For 18 crystals that contain silicon we now have maximum zone-centre phonon frequency without LO shift, formation energy, bulk modulus and shear modulus, calculated at the SevenNet-0 level in SevenNet. They are all in the table.

```
crystal	structure	max. phonon at Γ, no LO shift (cm⁻¹)	formation energy (eV/atom)	bulk modulus (GPa)	shear modulus (GPa)
TiSiO4	P2_1	1176.35	-2.9336	13.95	22.3
Ti2SiGeO8	I-4m2	930.40	-2.5001	227.52	65.0
ZnIn4SiN6	Cm	727.09	-0.1878	132.35	55.8
ZrHfRe2Si2	P-62m	446.64	-0.7716	198.59	51.2
BeFeCoSi	F-43m	439.64	-0.5165	207.74	60.2
Si9Ge	I-4	404.80	-0.0042	89.10	46.0
CoNi2PtSi4	Pm	388.68	-0.5639	166.44	47.0
Ni3RuSi4	Pm	386.53	-0.5576	167.40	45.0
PtRuRe2Si2	Pmn2_1	378.93	-0.2709	123.78	14.7
CoPdSiGe	Pm	378.02	-0.5021	163.56	44.4
Co3RuSi8	R-3m	376.14	-0.4496	161.59	13.0
Ta2WSi6	C222	375.56	-0.4521	194.44	64.6
TiWSi4	Amm2	354.48	-0.4326	172.47	48.3
W2MoSi6	Immm	347.73	-0.4682	215.77	61.1
TaVSi4	C2/m	332.74	-0.3854	182.76	64.0
Mg2SiSnSb4	I-4	280.34	-0.0996	40.45	10.0
Ta2Si3Ge	Amm2	251.45	-0.2652	163.64	33.0
Ba3Cu3SiGe2	R32	219.06	-0.3669	41.30	16.6
```

- Shear modulus and bulk modulus tend to go up together here: where the shear modulus is higher, the bulk modulus is mostly higher as well.
- Compare ZnIn4SiN6 with Ni3RuSi4: shear modulus is 55.8 GPa and 45.0 GPa, bulk modulus is 132.35 GPa and 167.40 GPa. So ZnIn4SiN6 has the higher shear modulus but the lower bulk modulus.
- Of all crystals in the table, Ti2SiGeO8 has the highest shear modulus (65.0 GPa) and Mg2SiSnSb4 the lowest shear modulus (10.0 GPa).